Below you'll find the elastic constant C12, elastic constant C44 and Poisson's ratio of 20 crystals of space group I4/mmm that contain nitrogen. Everything was calculated in UPET at the PET-OMAD-S level. The mean atomic mass is fixed by the formula alone and isn't an output of the calculations.

| crystal | C12 (GPa) | C44 (GPa) | Poisson's ratio | mean atomic mass (u) |
|---|---|---|---|---|
| YSc2BN4 | 42.3 | 42.5 | 0.293 | 31 |
| Ti2WN3 | 299.8 | 76.2 | 0.319 | 54 |
| Ti2MoN3 | 289.4 | 77.6 | 0.309 | 39 |
| Y2InN3 | 73.3 | 102.6 | 0.231 | 56 |
| Ti2NbN3 | 231.9 | 103.2 | 0.263 | 38 |
| Zr2HfN3 | 221.1 | 107.0 | 0.262 | 67 |
| HfTi2N3 | 204.8 | 113.4 | 0.244 | 53 |
| YSc2InN4 | 91.0 | 117.1 | 0.237 | 44 |
| Hf2TiN3 | 221.6 | 119.7 | 0.251 | 74 |
| Sc2InN3 | 80.8 | 121.9 | 0.236 | 41 |
| Y2Sc2InN5 | 77.7 | 122.1 | 0.218 | 45 |
| Y2Sc2AlN5 | 60.8 | 127.6 | 0.193 | 36 |
| YSc2AlN4 | 87.1 | 131.3 | 0.220 | 33 |
| Sc4InN5 | 83.1 | 134.4 | 0.217 | 36 |
| Hf3CN2 | 193.0 | 134.6 | 0.228 | 96 |
| Sc4GaN5 | 60.4 | 162.1 | 0.187 | 32 |
| Sc2GaN3 | 58.4 | 163.9 | 0.207 | 34 |
| Ga3InN4 | 152.3 | 163.9 | 0.256 | 48 |
| Sc4AlN5 | 65.9 | 173.2 | 0.174 | 28 |
| Sc3AlN4 | 103.7 | 174.3 | 0.197 | 27 |

The highest Poisson's ratio in the table belongs to Ti2WN3, at 0.319, and the lowest to Sc4AlN5, at 0.174. Elastic constant C44 and Poisson's ratio mostly pull in opposite directions in this table.

One exception is Ga3InN4 against Y2Sc2InN5: Ga3InN4 has the higher elastic constant C44 (163.9 GPa versus 122.1 GPa), but its Poisson's ratio is higher, 0.256 versus 0.218. The elastic constant C44 of Sc4GaN5 is 162.1 GPa, that of Ga3InN4 is 163.9 GPa, so hardly any difference. Their Poisson's ratio, though, is 0.187 versus 0.256. Of the crystals listed, 5 contain titanium. Their Poisson's ratio averages 0.277, against 0.224 for the remaining ones.